The following table presents the minimum direct gap, surface energy, ionisation energy and electron affinity of 9 films that contain niobium, as calculated with PBEsol using CP2K.

| crystal | crystal structure | film | minimum direct gap (eV) | surface energy (J/m²) | ionisation energy (eV) | electron affinity (eV) |
|---|---|---|---|---|---|---|
| Cs2NbCuSe4(100) | Fddd | 5.7 Å | 0.23 | 0.8 | 3.8 | 3.59 |
| Nb2O5(100) | C2/m | 19.3 Å | 1.82 | 0.8 | 5.9 | 4.67 |
| NbCoO4(110) | C2/m | 3.6 Å | 0.47 | 0.8 | 5.9 | 5.54 |
| NbNO(110) | I4_1md | 5.6 Å | 1.86 | 1.2 | 6.5 | 4.63 |
| NbInO4(001) | P2/c | 7.7 Å | 2.67 | 1.3 | 6.6 | 4.03 |
| LaNbO4(001) | I4_1/a | 5.7 Å | 4.13 | 0.7 | 6.8 | 2.67 |
| LiNbO3(11-20) | R3c | 7.7 Å | 2.67 | 1.2 | 7.3 | 4.63 |
| NbGaO4(010) | P2/c | 16.7 Å | 2.78 | 1.1 | 7.6 | 4.79 |
| NbPO5(100) | P4/nmm | 12.9 Å | 2.53 | 1.2 | 7.8 | 5.49 |

The largest minimum direct gap in the table belongs to LaNbO4(001), with 4.13 eV. The smallest minimum direct gap is that of Cs2NbCuSe4(100), with 0.23 eV. A larger minimum direct gap is, for the most part, accompanied by a higher ionisation energy. A counterexample is provided by LaNbO4(001) and NbPO5(100). With a minimum direct gap of 4.13 eV, LaNbO4(001) exceeds the 2.53 eV of NbPO5(100) in this respect, yet its ionisation energy is lower: 6.8 eV, as opposed to 7.8 eV for NbPO5(100).